For 8 crystals of space group Pmmm that contain silicon, the table gives the lattice parameter c and longitudinal speed of sound as calculated with PBE in CP2K. The formula gives the mean atomic mass directly, independent of the calculations.

```
crystal     c (Å)  mean atomic mass (u)  longitudinal speed of sound (km/s)
TaVSi2      4.465                    72                                 5.9
VMoSi2      4.399                    51                                 6.9
VWSi2       4.396                    73                                 6.0
HfSiGeSnO8  6.608                    44                                 7.0
TiVSi2      4.226                    39                                 6.9
SiGe2SnO8   6.434                    35                                 7.8
HfVSi2      4.426                    71                                 5.3
ZrTaSi2     4.768                    82                                 5.4
```

The longitudinal speed of sound ranges from 5.3 km/s for HfVSi2 to 7.8 km/s for SiGe2SnO8. The mean atomic mass and the longitudinal speed of sound mostly move in opposite directions in this table. Compare VWSi2 and HfVSi2. The mean atomic mass of VWSi2 is higher, 73 u against 71 u, but its longitudinal speed of sound is higher: 6.0 km/s against 5.3 km/s.